**Films with (11-20) faces that contain selenium: surface energy and mean nearest-neighbour distance**

The table lists surface energy and mean nearest-neighbour distance for 12 films with (11-20) faces that contain selenium. All values were calculated with PET-OMat-S in UPET.

```
crystal,crystal structure,film,surface energy (J/m²),mean nearest-neighbour distance (Å)
ZnCuSeS(11-20),P3m1,3.8 Å,0.33,2.240
Ni2SeS(11-20),P-6m2,5.3 Å,0.40,2.266
Zn5Se2S3(11-20),R3m,5.9 Å,0.36,2.336
Zn2SeS(11-20),P3m1,7.8 Å,0.28,2.337
MnFeSe2(11-20),P-3m1,7.6 Å,0.44,2.431
Zn4CdSe5(11-20),R3m,8.1 Å,0.26,2.456
Mg4Se3S(11-20),P-6m2,11.1 Å,0.40,2.541
ZnCdHgSe3(11-20),P3m1,6.4 Å,0.22,2.543
InAgSe2(11-20),P3m1,8.6 Å,0.13,2.584
NaBiSeS(11-20),R3m,4.1 Å,0.22,2.629
Cd3TeSe2(11-20),P3m1,6.7 Å,0.24,2.670
Cd4Te2SeS(11-20),R3m,11.0 Å,0.18,2.675
```

The surface energy of MnFeSe2(11-20) is the highest here, at 0.44 J/m². That of InAgSe2(11-20) is the lowest, at 0.13 J/m². Crystals with a higher surface energy tend to have a smaller mean nearest-neighbour distance. Compare MnFeSe2(11-20) with ZnCuSeS(11-20). The surface energy is 0.44 J/m² for MnFeSe2(11-20) and 0.33 J/m² for ZnCuSeS(11-20). The mean nearest-neighbour distance is 2.431 Å and 2.240 Å. So MnFeSe2(11-20) has the higher surface energy and yet the larger mean nearest-neighbour distance. Here too the tendency fails. The surface energy of Mg4Se3S(11-20) (0.40 J/m²) is higher than that of Zn2SeS(11-20) (0.28 J/m²), but the mean nearest-neighbour distance of Mg4Se3S(11-20) (2.541 Å) is larger than that of Zn2SeS(11-20) (2.337 Å). Averaged over the 4 crystals that contain cadmium, the surface energy is 0.23 J/m². Over all other crystals it is 0.32 J/m².